### Volume per atom and Fermi velocity of crystals of two elements

The volume per atom and Fermi velocity in this table were calculated for 8 crystals of two elements with PBE+D3. The calculations were run in VASP 6.6.1. Unlike the other columns, the mean atomic mass comes from the formula alone and not from the calculations.

<table>
<tr><th>crystal</th><th>volume per atom (Å³)</th><th>mean Fermi velocity (×10⁵ m/s)</th><th>mean atomic mass (u)</th></tr>
<tr><td>AgBi (P4/mmm)</td><td>23.94</td><td>11.489</td><td>158</td></tr>
<tr><td>In2Au (antifluorite)</td><td>23.92</td><td>11.588</td><td>142</td></tr>
<tr><td>LaTe (rock salt)</td><td>33.26</td><td>6.356</td><td>133</td></tr>
<tr><td>NaSb (P4/mmm)</td><td>25.14</td><td>11.743</td><td>72</td></tr>
<tr><td>AgF (rock salt)</td><td>15.61</td><td>1.469</td><td>63</td></tr>
<tr><td>Li3Pb (Fm-3m)</td><td>17.74</td><td>8.527</td><td>57</td></tr>
<tr><td>NaAs (P4/mmm)</td><td>19.48</td><td>11.105</td><td>49</td></tr>
<tr><td>Al2Cu (antifluorite)</td><td>15.58</td><td>11.504</td><td>39</td></tr>
</table>

At 11.743 ×10⁵ m/s, the Fermi velocity of NaSb is the highest listed here. The lowest value, 1.469 ×10⁵ m/s, is that of AgF. For the crystals listed, the Fermi velocity and the volume per atom appear to be unrelated in any clear way. AgBi and Al2Cu have nearly the same Fermi velocity, 11.489 ×10⁵ m/s and 11.504 ×10⁵ m/s, but clearly different volumes per atom, 23.94 Å³ and 15.58 Å³.